The rows hold 12 crystals that contain boron. Their minimum direct gaps are calculated values, obtained with HSE06 in PySCF. The structures were relaxed beforehand with PBE. Mean atomic mass comes from the formula alone, not from the calculations.

| crystal | structure | minimum direct gap (eV) | mean atomic mass (u) |
|---|---|---|---|
| Al3BAs2P2 | Pmm2 | 1.44 | 37.9 |
| B2PN | P-4m2 | 1.49 | 16.7 |
| LiBC | P6_3/mmc | 1.91 | 9.9 |
| B2PN | P3m1 | 1.95 | 16.7 |
| AlBP2 | P3m1 | 2.12 | 24.9 |
| ScAl2BN4 | P3m1 | 3.49 | 20.7 |
| BSb | zinc blende | 3.68 | 66.3 |
| BAs | zinc blende | 4.13 | 42.9 |
| BP | zinc blende | 4.37 | 20.9 |
| AlBN2 | P-4m2 | 4.39 | 16.5 |
| BN | wurtzite | 9.91 | 12.4 |
| BN | zinc blende | 10.45 | 12.4 |

In this table the minimum direct gap neither rises nor falls with the mean atomic mass in any clear way. Going down a group gives BN (zinc blende) 10.45 eV, BP 4.37 eV, BAs 4.13 eV, BSb 3.68 eV. The minimum direct gap goes down every time. At the top for minimum direct gap stands BN (zinc blende), with 10.45 eV. At the bottom stands Al3BAs2P2, with 1.44 eV. Of the crystals, 5 contain phosphorus. Their mean minimum direct gap is 2.27 eV, against 5.42 eV for the others.